Calculations with HSE06 in PySCF were carried out for 13 crystals of space group P3m1, and the resulting band gaps are tabulated below. Structures relaxed beforehand with PBE were used. Mean atomic masses are taken from the chemical formula and are not results of the calculations.

```
crystal	band gap (eV)	mean atomic mass (u)
HgCdTe2	0.30	142.1
HgZnTe2	0.53	130.3
ZnHgSe2	0.37	106.0
AlGaInSb3	0.17	96.1
GaInSbAs	0.00	95.3
Ga2SbAs	0.00	84.0
SiSn	0.80	73.4
HgSiPN	0.77	68.4
SiGe7	0.39	67.1
GaIn2P3	1.07	65.4
LaYO3	5.43	55.2
Si5Sn	0.64	43.2
AlBP2	1.26	24.9
```

Crystals with a larger band gap tend to have a lower mean atomic mass. An exception is HgZnTe2: its band gap is larger than that of Ga2SbAs (0.53 eV against 0.00 eV), yet its mean atomic mass is higher (130.3 u against 84.0 u).